Using GPAW with r2SCAN, maximum atomic spin moment and gap between filled and empty levels were calculated for 9 point defects in crystals that contain manganese. The table gives the results.

\begin{tabular}{lrrrr}
\hline
crystal & crystal structure & defect & max. spin moment of an atom (μB) & gap between filled and empty levels (eV) \\
\hline
MnNiF6 & R-3 & Ni vacancy, cell of 31 atoms & 2.8 & 0.00 \\
Sc2MnSe4 & spinel & Sc vacancy, cell of 27 atoms & 4.2 & 0.00 \\
MnF2 & P4\_2/mnm & Bi-doped, cell of 24 atoms & 4.5 & 0.91 \\
MnS & R-3m & Ga-doped, cell of 28 atoms & 4.2 & 0.52 \\
Rb2MnF4 & I4/mmm & Bi-doped, cell of 28 atoms & 4.5 & 1.34 \\
MgMnO3 & R-3 & Mg vacancy, cell of 39 atoms & 2.8 & 0.15 \\
MnGa2S4 & I-4 & Pb-doped, cell of 35 atoms & 4.3 & 0.60 \\
MnBi2Te4 & – & 12.5\% Sn, sheet & 4.3 & 0.00 \\
MnO & R-3m & O interstitial, cell of 29 atoms & 4.3 & 0.38 \\
\hline
\end{tabular}

Splitting the table, the 3 crystals that contain fluorine give a mean gap between filled and empty levels of 0.75 eV, and the remaining ones 0.28 eV. Crystals with a larger maximum atomic spin moment mostly have a larger gap between filled and empty levels as well, though not in every case. MnBi2Te4 with 12.5% Sn and Ga-doped MnS go against this: MnBi2Te4 with 12.5% Sn has the larger maximum atomic spin moment (4.3 μB against 4.2 μB), yet its gap between filled and empty levels is smaller, 0.00 eV against 0.52 eV.